Crystals of four elements and their formation energy and mean nearest-neighbour distance

The table below lists the formation energy and mean nearest-neighbour distance of 8 crystals of four elements, as calculated with PBEsol in VASP. The column for mean atomic mass follows from the formula of each crystal and does not depend on the calculations.

\begin{tabular}{lrrrr}
\hline
crystal & structure & formation energy (eV/atom) & mean atomic mass (u) & mean nearest-neighbour distance (Å) \\
\hline
ZrTiPb2O6 & P4/mcc & -2.4657 & 64.95 & 2.1181 \\
MgZn4CdO6 & P2/m & -1.5308 & 41.19 & 2.1368 \\
CsZr2BiO6 & P4/mmm & -2.5851 & 62.03 & 2.2274 \\
TiCrCo2Sb2 & R3m & -0.3214 & 76.87 & 2.4772 \\
GaInSbP & Pm & -0.1293 & 84.32 & 2.5056 \\
YAgTeO & R3m & -1.4335 & 85.09 & 2.5108 \\
ZnCd3Te2Se2 & Amm2 & -0.4553 & 101.97 & 2.6097 \\
Cs2CdPbCl6 & P4/mmm & -1.5220 & 79.81 & 2.8589 \\
\hline
\end{tabular}

The mean nearest-neighbour distance is largest for Cs2CdPbCl6, with 2.8589 Å, and smallest for ZrTiPb2O6, with 2.1181 Å. A higher mean atomic mass is usually accompanied by a larger mean nearest-neighbour distance in this table. An exception is YAgTeO compared with Cs2CdPbCl6. Its mean atomic mass is higher: 85.09 u versus 79.81 u. Its mean nearest-neighbour distance is smaller: 2.5108 Å versus 2.8589 Å. Calculations of this kind do not show whether all of these crystals can be made, and some of them exist only on paper.